The table below covers 8 crystals that contain lead. Its columns give the minimum direct gaps. None of these values was measured. They come from LDA (VWN) calculations in FLEUR MaX-R8.1. The geometry of each crystal was relaxed earlier, using rev-vdW-DF2. No calculation is behind the mean atomic mass. You can read it off the formula.

| crystal | structure | minimum direct gap (eV) | mean atomic mass (u) |
|---|---|---|---|
| Pb2SeS | R-3m | 0.3 | 131.4 |
| Pb2SeS | Pmn2_1 | 0.2 | 131.4 |
| SnPbSeS | P3m1 | 0.6 | 109.2 |
| CdPb3O4 | P4mm | 1.5 | 99.8 |
| SnPb2O3 | P2_1/m | 1.8 | 96.9 |
| Sr2Pb2SO3 | Fmm2 | 0.6 | 83.7 |
| MgPbO2 | P4mm | 2.4 | 65.9 |
| PbTiO3 | P4mm | 2.2 | 60.6 |

In most cases a larger minimum direct gap goes with a lower mean atomic mass. Take CdPb3O4 and Sr2Pb2SO3. The minimum direct gap of CdPb3O4 is larger, 1.5 eV against 0.6 eV. But its mean atomic mass is higher, 99.8 u against 83.7 u.